Listed here are 7 crystals of the CsCl type with their volume per atom, Young's modulus and elastic constant C44. The values come from calculations with SCAN, run in VASP.

```
crystal	volume per atom (Å³)	Young's modulus (GPa)	C44 (GPa)
CuPd	13.0	147	97
AlPd	13.9	175	93
HfRu	16.4	288	93
ZrRu	17.3	244	76
MgAg	17.5	96	57
CdAg	18.5	50	56
CaPd	21.4	49	21
```

Crystals with a larger volume per atom tend to have a lower elastic constant C44. Of the crystals listed, CaPd has the largest volume per atom, 21.4 Å³, and CuPd the smallest, 13.0 Å³.